### Point defects in crystals that contain tellurium: defect formation energy and gap between filled and empty levels

The defect formation energy and gap between filled and empty levels of 10 point defects in crystals that contain tellurium are given in the table. All of them were obtained from calculations with PBE in VASP 6.6.1.

```
crystal     crystal structure                                                     defect  defect formation energy (eV)  gap between filled and empty levels (eV)
GeBi2Te4                    –  Ge-on-Te antisite (next to 6 Bi), sheet, cell of 28 atoms                          2.00                                       0.0
Sb6Te8Se                   Cm                 Sb vacancy (site 6 of 6), cell of 29 atoms                          1.70                                       0.0
Ga7Te10                   R32                 Ga vacancy (site 1 of 3), cell of 33 atoms                          1.09                                       0.0
MgZn2CdTe4              P-4m2                               Mg vacancy, cell of 31 atoms                          3.37                                       0.0
Ga2TeS2                I4_1md                          Ga interstitial, cell of 31 atoms                          1.75                                       0.0
Ge2TeS                     Cm                          Ge interstitial, cell of 37 atoms                          1.26                                       0.0
Sn2TeS3                  Ima2                           S interstitial, cell of 25 atoms                          0.48                                       0.2
Sn4TeSe2S5                 Cm                  S vacancy (site 3 of 4), cell of 23 atoms                          0.91                                       0.3
Mg2Cd3Te5                 R3m                          Mg interstitial, cell of 31 atoms                          1.33                                       0.4
Ga2TeSe                     –                 Se-on-Te antisite, sheet, cell of 36 atoms                         -0.58                                       1.3
```

There is a tendency for a larger gap between filled and empty levels to go with a lower defect formation energy. It is a tendency, not a strict rule. The tendency does not hold for the Mg interstitial in Mg2Cd3Te5 and the Ga vacancy in Ga7Te10. Although the Mg interstitial in Mg2Cd3Te5 has a larger gap between filled and empty levels (0.4 eV against 0.0 eV), its defect formation energy (1.33 eV) is higher than that of the Ga vacancy in Ga7Te10 (1.09 eV). Among the 3 crystals that contain selenium, the defect formation energy averages 0.68 eV, while the other crystals average 1.61 eV. All defects here are neutral. Their energies are for atoms exchanged with the pure elements.